**Density of states near the Fermi level and maximum shift of a host atom of palladium interstitials**

The table lists density of states near the Fermi level and maximum shift of a host atom for 8 palladium interstitials. All values were calculated with PBEsol in the unnamed plane-wave code.

| crystal | crystal structure | defect | DOS within 0.4 eV of the Fermi level (states/eV per atom) | max. shift of a host atom (Å) |
|---|---|---|---|---|
| TiPd5Si | P4/mmm | Pd interstitial, cell of 29 atoms | 0.3 | 0.17 |
| PdTe | NiAs type | Pd interstitial, cell of 33 atoms | 0.5 | 0.19 |
| PdSi | Pnma | Pd interstitial, cell of 33 atoms | 0.3 | 0.35 |
| PdPtSi2 | P2_1/m | Pd interstitial, −3% biaxial strain in the (010) plane, cell of 33 atoms | 0.2 | 0.45 |
| AgPd2Sn | P4/mmm | Pd interstitial, cell of 33 atoms | 0.5 | 0.50 |
| La2CdPd2 | P4/mbm | Pd interstitial, cell of 31 atoms | 0.6 | 0.57 |
| Cd3Pd | Cu3Au type | Pd interstitial, cell of 33 atoms | 0.3 | 1.18 |
| NiPdSi4 | R-3m | Pd interstitial, cell of 25 atoms | 0.3 | 2.39 |

Sorting by density of states near the Fermi level gives no clear order in the maximum shift of a host atom. The Pd interstitial in NiPdSi4 has the largest maximum shift of a host atom in the table, 2.39 Å. The smallest maximum shift of a host atom belongs to the Pd interstitial in TiPd5Si, with 0.17 Å.